For 13 crystals that contain germanium, the table gives the effective hole mass and minimum direct gap. These are calculated values, obtained with PBE in CP2K 2026.2. We did not relax the structures with the same method: that step had already been done with PBEsol. The mean atomic mass is fixed by the composition, so it is given here without any calculation.

| crystal | structure | hole mass (mₑ) | mean atomic mass (u) | minimum direct gap (eV) |
|---|---|---|---|---|
| SiGeSn2O8 | P3m1 | 2.325 | 38.84 | 1.67 |
| Si3GeO8 | C2 | 2.239 | 23.74 | 4.85 |
| Cd2GeSnO6 | R3 | 2.072 | 51.22 | 0.87 |
| Zr3GeO8 | Cmmm | 2.032 | 39.52 | 2.31 |
| Mg2TiGeO6 | R3 | 1.633 | 26.51 | 3.31 |
| Li4Ti2SiGeO10 | P-4m2 | 1.510 | 21.34 | 3.80 |
| SiGe3O8 | Immm | 1.304 | 31.16 | 2.26 |
| ZrSi4GeN8 | Pm | 1.272 | 27.73 | 2.68 |
| TiSi4GeN8 | Pm | 1.053 | 24.64 | 2.20 |
| MgGe2SnN4 | Cm | 0.804 | 43.04 | 1.43 |
| Ti2Pt2SiGe | R3m | 0.704 | 97.77 | 1.24 |
| Si5GeC6 | P3m1 | 0.610 | 23.76 | 3.29 |
| MgGeN2 | Pna2_1 | 0.571 | 31.24 | 2.86 |

We find no clear connection between the mean atomic mass and the effective hole mass of these crystals. The mean effective hole mass is 1.874 mₑ for the 7 crystals that contain oxygen and 0.836 mₑ for all the others.